Listed below are 13 crystals of space group I4/mmm that contain silicon with their density and lattice parameter a. The values were calculated in VASP 6.6.1 at the r2SCAN+rVV10 level.

| crystal | density (g/cm³) | a (Å) |
|---|---|---|
| CrSi2 | 5.17 | 3.0500 |
| WSi2 | 9.93 | 3.2090 |
| SiGe2 | 5.20 | 3.2199 |
| TaSi2 | 9.07 | 3.2643 |
| HfCo2Si2 | 9.03 | 3.6896 |
| HfNi2Si2 | 8.83 | 3.7150 |
| CoNi2Si6 | 5.03 | 3.7666 |
| HfTi2Si2 | 6.72 | 3.7747 |
| CoNi4Si10 | 5.00 | 3.7973 |
| Ni2RuSi6 | 5.28 | 3.8262 |
| ZrFe2Si2 | 6.37 | 3.8409 |
| Ni2IrSi6 | 6.46 | 3.8627 |
| ZrPd2Si2 | 7.61 | 3.9238 |

The largest lattice parameter a in the table, 3.9238 Å, was found for ZrPd2Si2. The smallest, 3.0500 Å, was found for CrSi2. The densities did not follow the lattice parameters a in any clear way. The 5 crystals that contain nickel had a mean lattice parameter a of 3.7936 Å, the others one of 3.4965 Å.